Below are 8 crystals that contain nitrogen with their Drude plasma energy, Young's modulus and longitudinal speed of sound. All values are calculated: PBEsol, run in the unnamed plane-wave code.

| crystal | structure | Drude plasma energy (eV) | Young's modulus (GPa) | longitudinal speed of sound (km/s) |
|---|---|---|---|---|
| Ti2CN | P4/mmm | 5.912 | 507 | 10.358 |
| Hf2TaC2N | P-3m1 | 5.860 | 492 | 6.351 |
| HfTi2CN2 | I4mm | 5.782 | 474 | 7.967 |
| Ta2MoCN2 | Amm2 | 3.594 | 468 | 6.813 |
| TiTaN2 | P-6m2 | 4.490 | 457 | 7.240 |
| TiWN | Pmn2_1 | 4.664 | 394 | 6.556 |
| Nb2Si2CN | P4mm | 5.835 | 341 | 8.032 |
| HfTi2N | Cmmm | 3.562 | 242 | 5.887 |

The Drude plasma energy ranges from 3.562 eV for HfTi2N to 5.912 eV for Ti2CN. Where the Young's modulus is higher, the Drude plasma energy is mostly higher as well.

Compare Ta2MoCN2 and Nb2Si2CN. The Young's modulus of Ta2MoCN2 is higher (468 GPa against 341 GPa), but its Drude plasma energy, 3.594 eV, is lower than that of Nb2Si2CN, 5.835 eV. For HfTi2CN2 and Ta2MoCN2 the Young's modulus is almost equal (474 GPa, 468 GPa). Their Drude plasma energies differ clearly, 5.782 eV and 3.594 eV.